Minimum direct gaps in a set of crystals of space group Amm2

For 10 crystals of space group Amm2 we calculated the minimum direct gaps with HSE06, using the unnamed plane-wave code, and the results are collected in the following table. We took the crystal structures as relaxed beforehand with PBEsol. The mean atomic mass simply follows from each formula and does not come from the calculations.

```
crystal	mean atomic mass (u)	minimum direct gap (eV)
B4Sb3As	60.43	1.3
ScTaPb2O6	73.63	3.9
SrTiO3	36.70	3.8
ZrGePb2O6	67.42	3.6
NbGaPb2O6	67.30	3.1
SrTi2SnO6	39.81	3.0
WSnO5	54.65	1.7
Ba2TiPbO6	62.57	2.5
KLaTi2O6	36.97	3.6
BaSrZn2S2O2	56.48	3.8
```

Knowing the mean atomic mass of a crystal here tells us little about its minimum direct gap. Of the crystals in the table, ScTaPb2O6 has the largest minimum direct gap, at 3.9 eV, and B4Sb3As has the smallest minimum direct gap, at 1.3 eV.